## Results for crystals that contain copper: density of states near the Fermi level and volume per atom

Listed are 12 crystals that contain copper with their density of states near the Fermi level and volume per atom, as calculated by LDA in GPAW 26.7.0.

| crystal | structure | DOS within 0.2 eV of the Fermi level (states/eV per atom) | volume per atom (Å³) |
|---|---|---|---|
| CuPt3 | Cmmm | 0.78 | 13.9 |
| Zr2Cu | I4/mmm | 0.57 | 18.1 |
| CuW | P4/nmm | 0.54 | 13.5 |
| YCu5 | P6/mmm | 0.52 | 13.8 |
| MgCuSn | half-Heusler | 0.33 | 18.7 |
| ZrAlCu2 | Heusler | 0.31 | 14.3 |
| CuAu | P4/mmm | 0.29 | 14.0 |
| AlCu3 | P4/mmm | 0.29 | 11.6 |
| LiCu2 | P6/mmm | 0.27 | 11.8 |
| Cu5AgSn2 | Pm | 0.26 | 14.1 |
| Al4Ni2CuAg | P4/mmm | 0.22 | 12.6 |
| YCu2Ge2 | I4/mmm | 0.22 | 15.9 |

No clear relation between the volume per atom and the density of states near the Fermi level is found in this table. Nearly equal values of the volume per atom are found for CuPt3 and YCu5 (13.9 Å³, 13.8 Å³), but the density of states near the Fermi level is clearly different (0.78 states/eV per atom against 0.52 states/eV per atom).